The rows hold 14 crystals of space group Fmm2 that contain oxygen. Their maximum atomic spin moment and band gap on the k-point mesh are calculated values, obtained with PBE+U in VASP. Gaps under 0.1 eV are given as zero.

```
crystal      max. spin moment of an atom (μB)  gap on the k-point mesh (eV)
Mg4Fe6MoO16                               4.2                           2.8
Fe6Pb4O13                                 4.2                           2.0
Ca4Mn6O13                                 3.7                           0.5
Mg4Co6O13                                 3.0                           1.1
Sr4Co6WO16                                3.0                           1.2
Ba4Cr2Co2O9                               2.9                           2.1
Co6Cu4SO12                                2.8                           0.0
Ca4Ni6MoO16                               2.1                           1.8
Sr4Ni6MoO16                               2.0                           1.8
Ba4Ni6SO16                                2.0                           1.7
Ba4Ni6MoO16                               2.0                           1.6
Sr2VMoO6                                  1.8                           0.6
Ba4V3O10                                  1.0                           0.5
K3VO3F2                                   0.0                           3.7
```

The 3 crystals that contain vanadium have a mean maximum atomic spin moment of 0.9 μB. The others average 2.9 μB. In this table the maximum atomic spin moment neither rises nor falls with the band gap on the k-point mesh in any clear way.

A calculation like this says nothing about synthesis. Some of these crystals exist only on paper.